# The minimum direct gaps of crystals that contain oxygen from calculation

For 8 crystals that contain oxygen, the minimum direct gaps were computed at the LAK level with VASP. The values are given in the table. The calculations were carried out on structures relaxed with PBEsol. The column for mean atomic mass followed from the composition alone and did not depend on the calculations.

| crystal | minimum direct gap (eV) | mean atomic mass (u) |
|---|---|---|
| SiO2 (I4/mmm) | 5.6 | 20.0 |
| YAlO3 (P6_3/mmc) | 5.0 | 32.8 |
| La2Zr2O7 (Fd-3m) | 4.6 | 52.0 |
| LuH3O3 (P6_3) | 4.6 | 32.3 |
| LiGaO2 (Pna2_1) | 4.1 | 27.2 |
| CaZr2PbO6 (Amm2) | 4.0 | 52.6 |
| V2CdO6 (C2/m) | 3.0 | 34.5 |
| BiVO4 (P2/m) | 0.2 | 54.0 |

Crystals with a higher mean atomic mass mostly showed a smaller minimum direct gap. One deviation concerned YAlO3 and LiGaO2. Although YAlO3 had the higher mean atomic mass, with 32.8 u against 27.2 u, its minimum direct gap (5.0 eV) was larger than that of LiGaO2 (4.1 eV).